Results for crystals of four elements: effective hole mass, effective electron mass and minimum direct gap

In this table you will find 7 crystals of four elements. I computed their effective hole mass, effective electron mass and minimum direct gap with GLLB-SC, running GPAW. Before these calculations, the structures had been relaxed with another method, namely r2SCAN+rVV10. The column with the mean atomic mass needs no calculation, since the formula already fixes it.

```
crystal,mean atomic mass (u),hole mass (mₑ),electron mass (mₑ),minimum direct gap (eV)
ScGeBi3Te7 (P3m1),136,0.32,0.206,1.39
GeBiSbTe4 (C2/m),131,0.13,0.121,0.86
ScGe2BiTe5 (P3m1),115,0.25,0.290,1.17
SnPbSeS (Amm2),109,0.19,0.228,1.41
ScGeBi3Se7 (P3m1),108,0.51,0.211,1.29
ScGeBi3S7 (P3m1),81,1.28,0.281,1.71
GeSnSeS (Pm),76,0.51,0.468,1.46
```

If I compare two crystals from the table, the one with the larger effective hole mass more often than not has the larger minimum direct gap. Not every pair fits. For ScGeBi3Se7 and SnPbSeS the effective hole mass is 0.51 mₑ and 0.19 mₑ, the minimum direct gap 1.29 eV and 1.41 eV, so ScGeBi3Se7 has the smaller minimum direct gap in spite of its larger effective hole mass.

Keep in mind that some of these crystals exist only on paper, and calculations like these do not show which of them can be made.